# Values of net spin moment per atom, band gap and lattice parameter a across crystals of space group P3m1 that contain selenium

Using GPAW 26.7.0 at the PBE level, we calculated the net spin moment per atom, band gap and lattice parameter a of 7 crystals of space group P3m1 that contain selenium. The table summarizes the results.

| crystal | net moment per atom (μB) | band gap (eV) | a (Å) |
|---|---|---|---|
| Mn3CdSe4 | 1.88 | 0.19 | 4.2537 |
| CoCuSe2 | 0.35 | 0.00 | 3.8006 |
| MnCdSe2 | 1.25 | 0.15 | 4.2869 |
| MnCuSe2 | 1.05 | 0.00 | 3.9755 |
| MnHgSeS | 1.24 | 0.00 | 4.2211 |
| MnCd2SeS2 | 0.83 | 0.30 | 4.1756 |
| MnZnTeSe | 1.19 | 0.00 | 3.9587 |

A larger net spin moment per atom mostly goes with a larger lattice parameter a. Compared with MnCd2SeS2, MnZnTeSe has a larger net spin moment per atom, 1.19 μB against 0.83 μB, and nevertheless a smaller lattice parameter a, 3.9587 Å against 4.1756 Å. For the 3 crystals that contain cadmium, the lattice parameter a averages 4.2387 Å, compared with 3.9890 Å for the rest.